Table of c-axis lattice thermal conductivity at 300 K, density, band gap and volume per atom for crystals that contain zinc

Calculations with r2SCAN, performed in the unnamed code, provide the c-axis lattice thermal conductivity at 300 K, density, band gap and volume per atom of the 11 crystals that contain zinc shown below. From calculations alone, it cannot be told whether all of these crystals can be made, and a number of them exist only on paper.

```
crystal      structure  c-axis lattice thermal conductivity at 300 K (W/(m K))  density (g/cm³)  band gap (eV)  volume per atom (Å³)
ZnCd5Te6          P3m1                                                       4              5.6          1.141                 34.12
Zn2CdTe3          P3m1                                                       4              5.6          1.342                 30.71
ZnCd2Te3          P3m1                                                       5              5.6          1.166                 32.97
Mg2Zn2CdSe5      I-4m2                                                       5              4.5          1.985                 25.30
ZnCd2Se3          P3m1                                                       5              5.5          1.116                 26.74
ZnCd2S3           P3m1                                                       8              4.6          1.694                 23.37
Zn2GaCuS4        I-42m                                                      16              4.3          1.748                 19.07
Zn3BeSeS3          R3m                                                      17              4.2          2.941                 18.92
Zn2SiGeSb4         I-4                                                      17              5.3          0.378                 27.96
MgZn4O5          I-4m2                                                      24              5.1          1.558                 11.80
ZnO           wurtzite                                                      53              5.7          1.238                 11.81
```

A similar volume per atom, 11.80 Å³ for MgZn4O5 and 11.81 Å³ for ZnO, does not imply a similar c-axis lattice thermal conductivity at 300 K here, since the values are 24 W/(m K) and 53 W/(m K). Across the table, the c-axis lattice thermal conductivity at 300 K is usually lower where the volume per atom is larger.

The tendency does not hold for Zn2SiGeSb4 and ZnCd2S3: Zn2SiGeSb4 has the larger volume per atom of the two, 27.96 Å³ against 23.37 Å³, but its c-axis lattice thermal conductivity at 300 K, 17 W/(m K), is higher than that of ZnCd2S3, 8 W/(m K). Separating the 6 crystals that contain cadmium from the rest gives mean c-axis lattice thermal conductivity at 300 K values of 5 W/(m K) and 25 W/(m K) respectively.